Crystals that contain molybdenum: Fermi velocity and density of states near the Fermi level

Calculations with PBEsol, run in FLEUR, supplied the Fermi velocity and density of states near the Fermi level of the 17 crystals that contain molybdenum collected in the table below. Before these calculations, the crystal structures had been relaxed with a different method, PBE. The mean atomic mass shown alongside follows from the formula alone and is not a calculated result.

```
crystal  structure  mean Fermi velocity (×10⁵ m/s)  DOS within 0.2 eV of the Fermi level (states/eV per atom)  mean atomic mass (u)
TaMoN2       P-6m2                            4.78                                                       0.46                 76.23
TaWMo2     Heusler                            7.22                                                       0.46                139.17
MoN      NiAs type                            6.85                                                       0.48                 54.98
MoB2        P6/mmm                            6.43                                                       0.49                 39.19
W3Mo          P2/m                            7.21                                                       0.50                161.87
WMoN2        P-6m2                            6.21                                                       0.54                 76.95
ZrMoN2        R-3m                            4.80                                                       0.55                 53.80
TiMoN          R3m                            3.66                                                       0.57                 52.61
CrMoC2      P4/mmm                            3.42                                                       0.59                 42.99
Pt2Mo         Immm                            5.09                                                       0.64                162.04
WMoN2         P3m1                            3.14                                                       0.66                 76.95
AgMo          Cmmm                            5.45                                                       0.73                101.91
TiMoGe         R3m                            2.98                                                       0.96                 72.15
NiPtMo2       P2/m                            4.42                                                       1.04                111.42
Ti2RuMo       P2/m                            3.58                                                       1.09                 73.19
NiMo2     fluorite                            3.38                                                       1.34                 83.53
RuMo     CsCl type                            3.14                                                       2.12                 98.51
```

The highest Fermi velocity in the table belongs to TaWMo2, at 7.22 ×10⁵ m/s, while TiMoGe sits at the other end with 2.98 ×10⁵ m/s. Broadly speaking, a higher Fermi velocity goes hand in hand with a lower density of states near the Fermi level in this table. The trend does not always hold. WMoN2 (P-6m2) has a higher Fermi velocity than TaMoN2 (6.21 ×10⁵ m/s against 4.78 ×10⁵ m/s), yet its density of states near the Fermi level is higher: 0.54 states/eV per atom compared with 0.46 states/eV per atom. Taken as a group, the 3 crystals that contain titanium reach an average Fermi velocity of 3.41 ×10⁵ m/s, whereas the rest average 5.11 ×10⁵ m/s.